Ran 6 point defects in crystals that contain oxygen in the unnamed plane-wave code with CAM-B3LYP. The table lists the resulting change in volume per atom, gap between filled and empty levels and distance to the site's neighbours.

\begin{tabular}{lrrrrr}
\hline
crystal & crystal structure & defect & change in volume (\%) & gap between filled and empty levels (eV) & mean distance to neighbours (Å) \\
\hline
KNbO3 & P4mm & Se-doped, cell of 40 atoms & 6.87 & 4.533 & 2.42 \\
GeO2 & P4\_12\_12 & Ni-doped, cell of 24 atoms & -0.12 & 4.762 & 1.76 \\
Nb2O5 & C2/c & Sb-doped, cell of 42 atoms & -0.43 & 7.376 & 1.98 \\
Bi2SeO2 & I4/mmm & 10\% In & -0.53 & 3.879 & 2.30 \\
Ta2O5 & Cmmm & Pd-doped, cell of 28 atoms & -0.78 & 3.012 & 1.94 \\
HfO2 & P4\_2/nmc & 25\% W & -2.70 & 6.079 & 2.02 \\
\hline
\end{tabular}

Gap between filled and empty levels runs from 3.012 eV for Pd-doped Ta2O5 up to 7.376 eV for Sb-doped Nb2O5. Gap between filled and empty levels shows no clear dependence on change in volume per atom in these rows.